## Calculated density and volume per atom of crystals of space group C2/m that contain silicon

We start with 11 crystals of space group C2/m that contain silicon. Their density and volume per atom were calculated with SevenNet-0 in SevenNet, and the table shows the results. Do not mistake the mean atomic mass for a computed property, because it comes straight from the formula of each crystal.

```
crystal     density (g/cm³)  volume per atom (Å³)  mean atomic mass (u)
MgZnSiSe4               4.2                 24.52                    62
Si2Ge                   3.3                 21.36                    43
Al5Si                   2.8                 16.21                    27
W3MoSi8                 8.8                 13.69                    73
SiPb3O8                 8.4                 12.81                    65
ScInSi2O7               4.1                 12.14                    30
Hf3SiO8                 8.3                 11.47                    58
SiSn3O8                 6.3                 11.33                    43
Al2In2SiO8              5.0                 11.33                    34
ZrSiGe2O8               5.4                 10.09                    33
SiGe3O8                 5.6                  9.29                    31
```

The density is highest for W3MoSi8 (8.8 g/cm³) and lowest for Al5Si (2.8 g/cm³). If you sort the table by density, you will find that a higher density generally means a higher mean atomic mass. Look at SiGe3O8 and Si2Ge to see that the rule is not strict: SiGe3O8 has a higher density (5.6 g/cm³ against 3.3 g/cm³), but a lower mean atomic mass (31 u against 43 u). Even with heavier atoms, Si2Ge ends up less dense than SiGe3O8. Its volume per atom is 21.36 Å³, compared with 9.29 Å³ for SiGe3O8. As density is the ratio of mean atomic mass to volume per atom, the larger volume of Si2Ge explains the result. Comparing SiSn3O8 with MgZnSiSe4 gives another counterexample. The density of SiSn3O8, at 6.3 g/cm³, is higher than the 4.2 g/cm³ of MgZnSiSe4, whereas its mean atomic mass, at 43 u, is lower than the 62 u found for MgZnSiSe4. The lower density of MgZnSiSe4 compared with SiSn3O8 comes from the larger space its atoms occupy, 24.52 Å³ per atom against 11.33 Å³. This is enough to overcome the heavier atoms of MgZnSiSe4, because density is simply mass per atom divided by volume per atom. Compare SiGe3O8 5.6 g/cm³, SiSn3O8 6.3 g/cm³, SiPb3O8 8.4 g/cm³. These crystals differ in one element only, taken from successive periods of the same group, and each step down brings a rise in density.